Calculated maximum gap near the Fermi level and maximum atomic spin moment of point defects in crystals that contain molybdenum

The table lists the maximum gap near the Fermi level and maximum atomic spin moment of 7 point defects in crystals that contain molybdenum, calculated with PBE in CP2K 2026.2. Before these calculations, all structures had been relaxed with rev-vdW-DF2.

| crystal | crystal structure | defect | max. gap near the Fermi level (eV) | max. spin moment of an atom (μB) |
|---|---|---|---|---|
| WMoTe3S | P3m1 | Mo-on-S antisite, cell of 24 atoms | 0.21 | 0.04 |
| MoTe2 | P6_3/mmc | Fe-doped, −2% biaxial strain in the (0001) plane, cell of 24 atoms | 0.66 | 0.00 |
| WMoTe4 | P-6m2 | Al-doped, cell of 24 atoms | 0.34 | 0.28 |
| WMoO6 | P2_1/m | 4.17% N | 0.75 | 0.69 |
| MoS2 | P6_3/mmc | Mo vacancy, cell of 23 atoms | 0.27 | 0.00 |
| WMo3Te8 | Pmm2 | Mo-on-Te antisite (site 3 of 4), cell of 24 atoms | 0.30 | 0.04 |
| WMoS4 | P-6m2 | Mo vacancy, cell of 23 atoms | 0.35 | 0.00 |

Of all entries, WMoO6 with 4.17% N has the largest maximum gap near the Fermi level (0.75 eV) and the Mo-on-S antisite in WMoTe3S the smallest (0.21 eV). No clear connection between the maximum gap near the Fermi level and the maximum atomic spin moment appears in these data. The mean maximum gap near the Fermi level is 0.28 eV for the 3 crystals that contain sulfur and 0.51 eV for the others.